# Mean nearest-neighbour distance, lattice parameter c and density of crystals of space group P-3m1 that contain tellurium

Calculated with revTPSS in VASP: mean nearest-neighbour distance, lattice parameter c and density of 7 crystals of space group P-3m1 that contain tellurium. The mean atomic mass is not a calculated result. It follows from the formula.

\begin{tabular}{lrrrr}
\hline
crystal & mean nearest-neighbour distance (Å) & c (Å) & density (g/cm³) & mean atomic mass (u) \\
\hline
LiTiTe2 & 2.825 & 6.898 & 5.6 & 77.50 \\
Sn3Te2Se & 3.082 & 10.720 & 6.4 & 115.05 \\
Sn3Te2S & 3.033 & 10.526 & 6.2 & 107.23 \\
Mg3TeO2 & 2.345 & 8.949 & 4.5 & 38.75 \\
Cd3Te2Se & 2.939 & 10.375 & 7.1 & 111.90 \\
Pb3Te2S & 3.116 & 10.886 & 8.0 & 151.48 \\
Pb3Te2Se & 3.163 & 11.030 & 8.2 & 159.30 \\
\hline
\end{tabular}

Crystals with a larger lattice parameter c mostly have a larger mean nearest-neighbour distance as well. The tendency does not always hold. For Mg3TeO2, the lattice parameter c is larger than for LiTiTe2 (8.949 Å against 6.898 Å), and still its mean nearest-neighbour distance is smaller (2.345 Å against 2.825 Å). Split the table into the 3 crystals that contain selenium and the rest. The mean lattice parameter c is 10.708 Å in the first group and 9.315 Å in the second. 11.030 Å for Pb3Te2Se is the largest lattice parameter c listed. The smallest is 6.898 Å, for LiTiTe2.